Crystals of four elements: band gap and effective electron mass

Calculations with mBJ in VASP gave the band gap and effective electron mass of the 10 crystals of four elements in this table. Before these calculations, the crystal structures were relaxed with r2SCAN. The mean atomic mass follows directly from the formula and is not a calculated value.

```
crystal     structure  band gap (eV)  mean atomic mass (u)  electron mass (mₑ)
Cd2HgSeS2        Imm2            1.5                 94.75                 0.2
Y2ScIn5N8          Pm            1.8                 56.81                 0.2
MgZnCd2S4        P3m1            3.0                 55.34                 0.3
ZrSnPb2O6        P4mm            3.4                 72.03                 0.4
Sc3Al2InN6       Amm2            2.6                 32.31                 0.5
YTaPb2O6         Pmm2            3.2                 78.03                 0.5
Ba2HgB2O6        R-3m            3.3                 53.90                 0.5
SrCaZr2O6      P4/mmm            4.3                 40.61                 0.6
Sc2SnPbO6          R3            3.4                 51.18                 0.9
BaZrAl2O6      P2_1/c            5.1                 37.85                 1.3
```

BaZrAl2O6 has the largest band gap in the table, 5.1 eV. Cd2HgSeS2 has the smallest band gap, 1.5 eV. As a tendency, the effective electron mass is larger where the band gap is larger. ZrSnPb2O6 and Sc3Al2InN6 go against it. Although the band gap of ZrSnPb2O6 (3.4 eV) is larger than that of Sc3Al2InN6 (2.6 eV), its effective electron mass (0.4 mₑ) is smaller than the 0.5 mₑ of Sc3Al2InN6. Those that contain zirconium, 3 in all, average 4.3 eV in band gap. The remaining crystals average 2.7 eV.